### Crystals that contain nitrogen and their calculated band gaps

For 6 crystals that contain nitrogen, the band gaps were obtained from HSE06 calculations carried out in VASP, and the results are compiled below. Structural relaxation was performed separately, using PBEsol, before the properties were computed. The mean atomic mass is not a calculated result but follows directly from the chemical formula.

```
crystal     structure  band gap (eV)  mean atomic mass (u)
BN           wurtzite          6.537                    12
PrN         rock salt          0.000                    77
Li2AgN         P4/mmm          1.282                    34
Ge2SiN4          Imma          3.643                    33
Sc3Ga2InN6       P3m1          2.382                    39
Sc2GaN3        I4/mmm          1.485                    34
```

In most cases, the mean atomic mass is lower where the band gap is larger. This tendency is not followed by Sc3Ga2InN6 and Li2AgN. Although the band gap of Sc3Ga2InN6 is larger (2.382 eV against 1.282 eV), its mean atomic mass of 39 u is higher than the 34 u of Li2AgN. The upper end of the band gap range is occupied by BN (6.537 eV) and the lower end by PrN (0.000 eV).